# Calculated elastic constant C12 and volume per atom for crystals of space group Fm-3m that contain hydrogen

I ran 10 crystals of space group Fm-3m that contain hydrogen through MACE 0.3.16 at the MACE-MPA-0 level. The table gives their elastic constant C12 and volume per atom.

```
crystal    C12 (GPa)  volume per atom (Å³)
FePb2H6           45                10.940
Ca2OsH6           32                10.643
Ca2FeH6           27                 9.395
Ca2RuH6           25                10.542
Na2PtH6           23                11.055
Rb2PtH6           20                16.977
K2PtH6            15                14.993
Cs2PtH6           12                20.053
Cs2ScInH6         10                19.222
Cs2KScH6           7                20.373
```

Ca2FeH6 has the smallest volume per atom here, 9.395 Å³. At the other end is Cs2KScH6, with 20.373 Å³. If you sort by elastic constant C12, the volume per atom mostly drops as you go. A higher elastic constant C12 tends to mean a smaller volume per atom. It doesn't hold for every pair. FePb2H6 has an elastic constant C12 of 45 GPa and Ca2FeH6 one of 27 GPa. Still, the volume per atom of FePb2H6 (10.940 Å³) is larger than that of Ca2FeH6 (9.395 Å³).